### Crystals of space group Cmm2 that contain tungsten and their calculated lattice parameter b and lattice parameter a

The following table summarizes the lattice parameter b and lattice parameter a of 10 crystals of space group Cmm2 that contain tungsten, as calculated with LAMMPS 22 Jul 2025 at the EAM level.

| crystal | b (Å) | a (Å) |
|---|---|---|
| Ta2W3Mo | 4.530 | 3.193 |
| W3Mo5 | 4.467 | 3.159 |
| Ta5W3 | 4.589 | 3.229 |
| TaW2Mo3 | 4.495 | 3.173 |
| TaW | 4.564 | 3.212 |
| TiTaW2 | 4.566 | 3.187 |
| TaAgW2 | 4.565 | 3.176 |
| WMo | 4.470 | 3.161 |
| TaW2Mo | 4.510 | 3.186 |
| TaWMo2 | 4.509 | 3.183 |

- Of all entries, Ta5W3 shows the largest lattice parameter a (3.229 Å) and W3Mo5 the smallest (3.159 Å).
- A tendency for the lattice parameter b to be larger in crystals whose lattice parameter a is larger can be seen in the table.
- A deviation is observed for Ta2W3Mo compared with TaAgW2. Its lattice parameter a is larger (3.193 Å against 3.176 Å), but its lattice parameter b (4.530 Å) is smaller than that of TaAgW2 (4.565 Å).
- Another deviation is observed for TaW, whose lattice parameter a is larger than that of TiTaW2 (3.212 Å versus 3.187 Å). Nevertheless, the lattice parameter b obtained for TaW, 4.564 Å, is smaller than the 4.566 Å found for TiTaW2.
- When the crystals are grouped, the 6 that contain molybdenum show a mean lattice parameter a of 3.176 Å, while the remainder show 3.201 Å.